We consider 7 crystals of two elements. Their densities of states near the Fermi level were calculated at the r2SCAN level with VASP and are listed in the table. The crystal structures had been relaxed with PBEsol before these calculations. Only the mean atomic mass is not a computed quantity here, as it is determined by the formula.

```
crystal              mean atomic mass (u)  DOS within 0.2 eV of the Fermi level (states/eV per atom)
Li2Cl3 (R-3c)                        24.0                                                      1.079
NbSi2 (P6_422)                       49.7                                                      0.362
Ti5Nb (Pmm2)                         55.4                                                      1.097
AlAg (I4_1/amd)                      67.4                                                      0.338
Nb3Co (Pm-3n)                        84.4                                                      0.730
Ti2Ta (cubic Laves)                  92.2                                                      1.251
TaW (R-3m)                          182.4                                                      0.985
```

The data give no clear sign that the mean atomic mass depends on the density of states near the Fermi level. Of all entries, Ti2Ta shows the highest density of states near the Fermi level and AlAg the lowest, at 1.251 states/eV per atom and 0.338 states/eV per atom respectively.